The following table reports calculated band gap, ionisation energy and electron affinity for 15 films that contain phosphorus, obtained with HSEsol in VASP 6.6.1. The geometries underlying these results were relaxed with PBEsol in a preceding step.

```
crystal               crystal structure                     film  band gap (eV)  ionisation energy (eV)  electron affinity (eV)
AlPS4(100)                          I-4                    8.3 Å           3.03                     7.2                     4.1
Ga2AsP(11-20)                       R3m                    3.9 Å           2.35                     5.9                     3.5
AlInP2(11-20)                       R3m                    8.0 Å           2.05                     6.0                     3.9
Al3In2As2P3(11-20)                  R3m                    8.1 Å           1.93                     5.9                     4.0
Al2SbP(11-20)                      P3m1                    8.2 Å           1.84                     5.6                     3.7
InP(110)                    zinc blende                   12.5 Å           1.79                     5.7                     3.9
AlIn2P2N(11-20)                    P3m1                    7.7 Å           1.60                     5.8                     4.2
In2PN(100)                            –    8 Å, P at the surface           1.60                     5.9                     4.3
Mg3P2(11-20)                      P-3m1                    8.3 Å           1.57                     4.8                     3.2
GaInBP3(11-20)                     P3m1                    7.5 Å           1.52                     5.5                     4.0
In20Sb2As3P15(11-20)                  –  10 Å, Sb at the surface           1.45                     5.4                     4.0
In3As2P(110)                     C222_1                   17.1 Å           1.40                     5.3                     3.9
NaZnP(100)                       P4/nmm                    6.0 Å           1.10                     4.3                     3.2
In3Sb2P(010)                       Imm2                    6.7 Å           0.84                     5.2                     4.4
As3P(10-11)                        R-3m                    5.4 Å           0.50                     4.4                     3.9
```

The ionisation energy ranges from 4.3 eV for NaZnP(100) to 7.2 eV for AlPS4(100). In general, the band gap increases with the ionisation energy, so that a higher ionisation energy mostly goes along with a larger band gap. For In2PN(100) and Al2SbP(11-20) the trend is reversed: In2PN(100) has the higher ionisation energy of the two (5.9 eV against 5.6 eV), while its band gap is smaller (1.60 eV against 1.84 eV).